Calculated maximum shift of a host atom and defect formation energy for point defects in crystals that contain tellurium

The table below lists the maximum shift of a host atom and defect formation energy of 11 point defects in crystals that contain tellurium, calculated with PET-MAD-S 1.6+D3(BJ) in UPET 0.3.1.

| crystal | crystal structure | defect | max. shift of a host atom (Å) | defect formation energy (eV) |
|---|---|---|---|---|
| Mo2TeSe2S | P3m1 | F interstitial, cell of 25 atoms | 0.309 | -1.166 |
| Sb2Te2S | P1 | Te-on-S antisite (site 1 of 3), cell of 30 atoms | 0.194 | 0.081 |
| CsRbTeSe4 | Cm | Te-on-Se antisite (site 1 of 2), cell of 28 atoms | 0.126 | 0.203 |
| B2Te5 | I4/m | Cu interstitial, cell of 29 atoms | 0.042 | 0.300 |
| Sb6Te4Se4S | Cm | Sb vacancy (site 1 of 4), cell of 29 atoms | 0.558 | 1.202 |
| ZnHg4Te5 | R3m | Hg vacancy (site 3 of 4), cell of 29 atoms | 0.340 | 1.375 |
| GaCuTe2 | I-42d | Ga interstitial, cell of 33 atoms | 0.156 | 1.473 |
| Zn2TeSe | P3m1 | Se interstitial, cell of 37 atoms | 1.280 | 1.540 |
| GaTeCl | Pnnm | Te interstitial, cell of 25 atoms | 1.987 | 1.711 |
| Al4TeSe2S | P3m1 | Se vacancy (site 1 of 2), cell of 31 atoms | 0.279 | 3.937 |
| YTeF | R-3m | Y vacancy (next to 6 Te), cell of 23 atoms | 0.104 | 6.246 |

Across the table, the defect formation energy gave no clear indication of the maximum shift of a host atom. Of the crystals in the table, the Y vacancy in YTeF had the highest defect formation energy (6.246 eV) and the F interstitial in Mo2TeSe2S the lowest defect formation energy (-1.166 eV). The energies listed are for neutral defects, taking the pure elements as the source and sink of atoms.